Table of change in volume per atom and substitution energy for zinc-doped crystals

Listed here are 8 zinc-doped crystals with their change in volume per atom and substitution energy. The values were calculated with PBEsol, using VASP 6.6.1.

```
crystal     crystal structure                      defect  change in volume (%)  substitution energy (eV)
AlPO4                  C222_1  Zn-doped, cell of 24 atoms                   0.8                     6.455
TiNbAl6                  C2/m  Zn-doped, cell of 24 atoms                  -0.3                     0.426
TiAl6Mo                  C2/m  Zn-doped, cell of 24 atoms                  -0.4                     0.195
Ti2CoAuGe2             Pmn2_1  Zn-doped, cell of 24 atoms                  -1.1                     0.041
MgAl4                     P-1  Zn-doped, cell of 35 atoms                  -1.2                    -0.035
CdPbSeS                   R3m  Zn-doped, cell of 28 atoms                  -1.3                     0.251
AlGa3In4N8               P3m1  Zn-doped, cell of 48 atoms                  -1.3                     0.761
AlGa2In3N6               P3m1  Zn-doped, cell of 36 atoms                  -1.7                     0.858
```

At one end of the range stands Zn-doped AlPO4, with a substitution energy of 6.455 eV. At the other stands Zn-doped MgAl4, with -0.035 eV. The change in volume per atom and the substitution energy show no clear relation in this table. The energies given are for neutral defects, with atoms added or removed by exchange with the pure elements.